Density, volume per atom and minimum direct gap of crystals of space group R3m

We calculated the density, volume per atom and minimum direct gap of 10 crystals of space group R3m with LDA, using VASP 6.6.1. The results are shown in the table below. Unlike the other columns, the mean atomic mass needs no calculation of this kind. We can work it out from the formula alone.

| crystal | density (g/cm³) | volume per atom (Å³) | minimum direct gap (eV) | mean atomic mass (u) |
|---|---|---|---|---|
| Sn4Se3S5 | 5.1 | 23.7 | 0.414 | 73 |
| Sn4SeS7 | 4.7 | 22.9 | 0.722 | 65 |
| Ga5AsP4 | 4.5 | 20.1 | 1.293 | 55 |
| ZnPbS2 | 5.7 | 24.7 | 1.455 | 84 |
| MgSiN2 | 3.1 | 10.6 | 1.737 | 20 |
| GaAlN2 | 4.8 | 10.7 | 2.890 | 31 |
| NaNbO3 | 4.4 | 12.4 | 3.027 | 33 |
| GeC | 5.9 | 11.9 | 3.255 | 42 |
| HfSi3O8 | 2.8 | 19.5 | 4.414 | 33 |
| CaHfO2F2 | 6.9 | 11.6 | 5.537 | 48 |

The crystal with the largest volume per atom is ZnPbS2 (24.7 Å³), and the one with the smallest volume per atom is MgSiN2 (10.6 Å³). The mean atomic mass and the volume per atom tend to go together here. In most cases, a crystal whose mean atomic mass is higher also has a volume per atom that is larger, although there can be exceptions. CaHfO2F2 does not follow this pattern. Its mean atomic mass of 48 u is higher than the 33 u of HfSi3O8, yet its volume per atom, 11.6 Å³, is smaller than that of HfSi3O8 (19.5 Å³). It helps to compare groups. Among the 3 crystals that contain sulfur, the volume per atom averages 23.8 Å³, whereas the remaining crystals average 13.8 Å³.